Band gaps of crystals that contain nitrogen

This table gives calculated values of the band gaps for 14 crystals that contain nitrogen. The calculations used mBJ as implemented in VASP. The crystal structures had been relaxed with PBEsol before these calculations. The mean atomic mass requires no calculation beyond the formula, so it is not a computed result.

| crystal | structure | band gap (eV) | mean atomic mass (u) |
|---|---|---|---|
| YSc2N3 | C2/m | 0.963 | 36.8 |
| SiGeSn2N4 | Cm | 0.995 | 49.3 |
| YSc3AlN5 | Imm2 | 1.217 | 32.1 |
| MgGeN2 | R3m | 1.359 | 31.2 |
| Ca3AsN | Pnma | 1.590 | 41.8 |
| Rb2Se3N2O3 | Pm | 1.883 | 48.4 |
| Y2ScAlIn4N8 | P3m1 | 1.897 | 51.3 |
| YSc2In2N5 | Imm2 | 1.899 | 47.8 |
| LuCuIN | P3m1 | 2.019 | 94.9 |
| MgGa2GeN4 | Pmm2 | 2.213 | 36.6 |
| ZnGeN2 | Pmc2_1 | 2.519 | 41.5 |
| BC2N | P222_1 | 3.284 | 12.2 |
| AlGa2B3N6 | Cm | 4.249 | 23.6 |
| CsCSN | Pnma | 5.253 | 47.7 |

Among these crystals, the band gap is largest for CsCSN and smallest for YSc2N3, at 5.253 eV and 0.963 eV respectively. No consistent pattern links the mean atomic mass to the band gap in these data. Rb2Se3N2O3 and CsCSN have nearly the same mean atomic mass (48.4 u and 47.7 u) but clearly different values of the band gap: 1.883 eV and 5.253 eV.